### Mean nearest-neighbour distance, band gap and electron affinity computed for films with (001) faces

The following data cover 8 films with (001) faces. For each crystal they give the mean nearest-neighbour distance, band gap and electron affinity, calculated with PBE+D3(BJ) in VASP.

| crystal | crystal structure | film | mean nearest-neighbour distance (Å) | band gap (eV) | electron affinity (eV) |
|---|---|---|---|---|---|
| KNa2I3(001) | – | 10 Å, Na at the surface | 3.2951 | 3.482 | 2.66 |
| SrS(001) | – | 9 Å, Sr at the surface | 2.9552 | 2.483 | 1.99 |
| SrPb2S3(001) | – | 9 Å, Pb at the surface | 2.9073 | 1.093 | 3.26 |
| GeO2(001) | rutile | 7.3 Å | 1.8582 | 0.460 | 6.55 |
| Cs2KI3(001) | – | 10 Å, Cs at the surface | 3.4970 | 3.523 | 0.95 |
| KI(001) | – | 10 Å, K at the surface | 3.4858 | 4.036 | 1.64 |
| Rb2KI3(001) | – | 10 Å, Rb at the surface | 3.4961 | 3.991 | 1.40 |
| MgO(001) | rock salt | 8.4 Å | 2.0988 | 3.636 | 1.62 |

In most cases, a larger band gap goes with a smaller electron affinity. One exception concerns KI(001) and Cs2KI3(001). Of the two, KI(001) has the larger band gap, at 4.036 eV compared with 3.523 eV. Its electron affinity of 1.64 eV is nevertheless larger than the 0.95 eV found for Cs2KI3(001). Averaged over the 4 crystals that contain potassium, the electron affinity is 1.66 eV. For the rest of the table the mean is 3.35 eV.